**Minimum direct gap and effective hole mass of crystals that contain tantalum**

This table contains 6 crystals that contain tantalum with their minimum direct gap and effective hole mass, calculated with optB88-vdW in SIESTA. The calculations use structures previously relaxed with PBEsol. The mean atomic mass is not a calculated result. It follows from the chemical formula.

| crystal | structure | mean atomic mass (u) | minimum direct gap (eV) | hole mass (mₑ) |
|---|---|---|---|---|
| Y3TaO7 | Cmcm | 51 | 3.53 | 1.8 |
| NaLiTa2O6 | R3 | 49 | 3.30 | 2.6 |
| Li2TaNbO6 | R-3 | 38 | 2.97 | 1.7 |
| Ta3SbO10 | Pmm2 | 59 | 1.65 | 2.0 |
| Ta3VO10 | Pm | 54 | 1.54 | 3.2 |
| Ba2ScTaO6 | Pmm2 | 60 | 1.29 | 1.7 |

- Among the crystals listed, minimum direct gap is largest for Y3TaO7 and smallest for Ba2ScTaO6, with 3.53 eV and 1.29 eV respectively.
- In most cases, the larger the minimum direct gap, the lower the mean atomic mass.
- Y3TaO7 departs from the tendency relative to Li2TaNbO6: minimum direct gap 3.53 eV against 2.97 eV, mean atomic mass 51 u against 38 u. Its mean atomic mass is thus higher although its minimum direct gap is larger.